Calculated values of volume per atom, bulk modulus and maximum zone-centre phonon frequency without LO shift, crystals that contain cobalt

The following 12 crystals that contain cobalt were calculated with PET-OMat-S in UPET. The table gives their volume per atom, bulk modulus and maximum zone-centre phonon frequency without LO shift.

| crystal | structure | volume per atom (Å³) | bulk modulus (GPa) | max. phonon at Γ, no LO shift (cm⁻¹) |
|---|---|---|---|---|
| Cd4Co3 | C2/m | 17.123 | 81.9 | 226 |
| Zr3Co3SiGe2 | P-6 | 15.337 | 156.2 | 396 |
| CoNi2RuSi8 | P2/m | 13.688 | 159.7 | 379 |
| Co7NiSi8 | R3 | 10.909 | 218.7 | 435 |
| Fe7Co6Ni | P2/m | 11.479 | 172.0 | 278 |
| In2Co | P4/mmm | 19.769 | 88.5 | 218 |
| Fe5Co2Ni3 | P2/m | 11.228 | 156.0 | 286 |
| NbCo4Ni3Si4 | Pm | 11.650 | 190.0 | 446 |
| Fe2Co2Ni | I4mm | 11.195 | 167.5 | 292 |
| Co4NiSi10 | C2/m | 12.838 | 164.5 | 382 |
| CoIrSi2 | Pmc2_1 | 12.957 | 201.4 | 436 |
| TiVCo2Si2 | Pmc2_1 | 12.522 | 188.7 | 465 |

Ranked by bulk modulus, the crystals largely follow the same ranking in maximum zone-centre phonon frequency without LO shift, but the match is not exact. Fe7Co6Ni is an exception to this: its bulk modulus is higher than that of Zr3Co3SiGe2 (172.0 GPa against 156.2 GPa), yet its maximum zone-centre phonon frequency without LO shift is lower (278 cm⁻¹ against 396 cm⁻¹). The largest and smallest values of bulk modulus are found for Co7NiSi8 (218.7 GPa) and Cd4Co3 (81.9 GPa) respectively. A close match in bulk modulus (156.2 GPa for Zr3Co3SiGe2, 156.0 GPa for Fe5Co2Ni3) does not carry over to maximum zone-centre phonon frequency without LO shift, which is 396 cm⁻¹ for Zr3Co3SiGe2 and 286 cm⁻¹ for Fe5Co2Ni3. Splitting the table, the 7 crystals that contain silicon give a mean bulk modulus of 182.7 GPa and the others a mean of 133.2 GPa.